We calculated the maximum atomic spin moment, density of states near the Fermi level and degree of spin polarisation near the Fermi level of 7 crystals that contain ruthenium with MS2, running the calculations in VASP 6.6.1. The table gathers the results. The geometry of each crystal comes from an earlier relaxation with PBEsol, a separate method. The mean atomic mass in the table is not a result of the calculations. It follows directly from the chemical formula.

```
crystal	structure	max. spin moment of an atom (μB)	DOS within 0.2 eV of the Fermi level (states/eV per atom)	degree of spin polarisation (%)	mean atomic mass (u)
CoPtRu2Si4	Pm	0.47	0.200	11	71.1
ZrRuPb2O6	Amm2	1.35	0.204	87	70.3
AlRuSb2O6	C2/m	0.72	0.217	65	46.8
Co3Cu2Ru	Pmmm	1.88	0.815	40	67.5
Co3Ni3Ru2	P-4m2	1.80	0.819	0	69.4
FeRu	P4/nmm	2.29	0.948	4	78.5
FeRu	R-3m	2.03	0.950	3	78.5
```

In this table, density of states near the Fermi level and maximum atomic spin moment tend to move in the same direction, with a higher density of states near the Fermi level in most cases pairing with a larger maximum atomic spin moment. The trend breaks for AlRuSb2O6 and ZrRuPb2O6: AlRuSb2O6 has a higher density of states near the Fermi level (0.217 states/eV per atom, against 0.204 states/eV per atom for ZrRuPb2O6), but the maximum atomic spin moment of AlRuSb2O6 is smaller, at 0.72 μB against 1.35 μB. Of all the crystals listed, FeRu (R-3m) has the highest density of states near the Fermi level and CoPtRu2Si4 the lowest density of states near the Fermi level, with 0.950 states/eV per atom and 0.200 states/eV per atom.